For 11 crystals of space group Pmmm, the shear modulus, longitudinal speed of sound and minimum direct gap were calculated with PBEsol. The program used was VASP. The table below shows the results.

```
crystal    shear modulus (GPa)  longitudinal speed of sound (km/s)  minimum direct gap (eV)
Si3GeO8                  186.8                              10.500                     3.89
TiSi3O8                  169.4                              10.819                     1.06
Sc2AlGaN4                155.4                               9.281                     0.71
YSc2AlN4                 139.2                               9.017                     0.23
TiSiO4                   138.6                              10.133                     1.22
Sc3InN4                  136.9                               8.391                     0.63
KNaTaNbO6                115.8                               7.840                     1.86
Y3ScIn2N6                115.7                               7.096                     0.38
SnSiO4                   113.4                               8.123                     1.71
Ti2SiSnO8                111.2                               8.674                     1.29
HfGeSn2O8                 95.7                               6.734                     1.23
```

The shear modulus and the longitudinal speed of sound tend to rise together: a higher shear modulus usually goes with a higher longitudinal speed of sound. The tendency does not hold for KNaTaNbO6 and Ti2SiSnO8. For KNaTaNbO6, the shear modulus is 115.8 GPa and the longitudinal speed of sound is 7.840 km/s. For Ti2SiSnO8, they are 111.2 GPa and 8.674 km/s. So KNaTaNbO6 has the higher shear modulus but the lower longitudinal speed of sound.

TiSi3O8 has the highest longitudinal speed of sound, 10.819 km/s. HfGeSn2O8 has the lowest, 6.734 km/s. The mean longitudinal speed of sound is 9.650 km/s for the 5 crystals that contain silicon and 8.060 km/s for the crystals that do not. Whether each of these crystals can be made is not something this kind of calculation can tell. Some of them exist only on paper.